# Density and mean nearest-neighbour distance across crystals of three elements

The numbers below are calculated, not measured: density and mean nearest-neighbour distance for 16 crystals of three elements, obtained with SG4 in VASP 6.6.1. The mean atomic mass isn't a calculated result. It follows directly from the chemical formula.

```
crystal            mean atomic mass (u)  density (g/cm³)  mean nearest-neighbour distance (Å)
NbRhIr2 (P4/mmm)                  145.1            16.65                               2.7331
PtSnTe4 (P2/m)                    137.4             8.61                               2.7555
BiAs3Te3 (Cm)                     116.6             7.30                               2.8296
ZnSnTe2 (P-3m1)                   109.8             6.95                               2.9471
AlCuPd2 (Pmma)                     75.8             9.37                               2.5648
LaLuO3 (Pnma)                      72.4             8.33                               2.2304
SrBi2O6 (P-31m)                    66.8             6.89                               2.1705
LaTaO4 (Cmc2_1)                    64.0             7.87                               2.0206
Ti3Cu2Mo (P4/mmm)                  61.1             6.97                               2.6451
Ga2In5N7 (R3m)                     58.0             6.74                               2.0596
B2SbAs (R3m)                       54.6             5.79                               2.1087
BaTiO3 (P4mm)                      46.6             6.12                               2.0876
BaTiO3 (Amm2)                      46.6             6.11                               2.0700
AlInO2 (I4mm)                      43.4             4.81                               1.9814
Cu2SiS3 (Cmc2_1)                   41.9             4.09                               2.1626
CuSiP2 (I-42d)                     38.4             3.67                               2.2390
```

Of all the entries, CuSiP2 has the lowest density (3.67 g/cm³), while NbRhIr2 has the highest (16.65 g/cm³). There is a general tendency for the mean atomic mass to be higher when the density is higher, but it is a tendency, not a strict rule. LaTaO4 and ZnSnTe2 go against the trend. The density is higher for LaTaO4 (7.87 g/cm³ versus 6.95 g/cm³), but the mean atomic mass of LaTaO4 (64.0 u) is lower than that of ZnSnTe2 (109.8 u). ZnSnTe2 is less dense than LaTaO4 despite having heavier atoms. With a volume per atom of 26.230 Å³ against 13.505 Å³, the extra room explains the difference. With a density of 6.95 g/cm³ for ZnSnTe2 and 6.89 g/cm³ for SrBi2O6, the two are close in that respect, yet the mean atomic mass is quite different (109.8 u versus 66.8 u).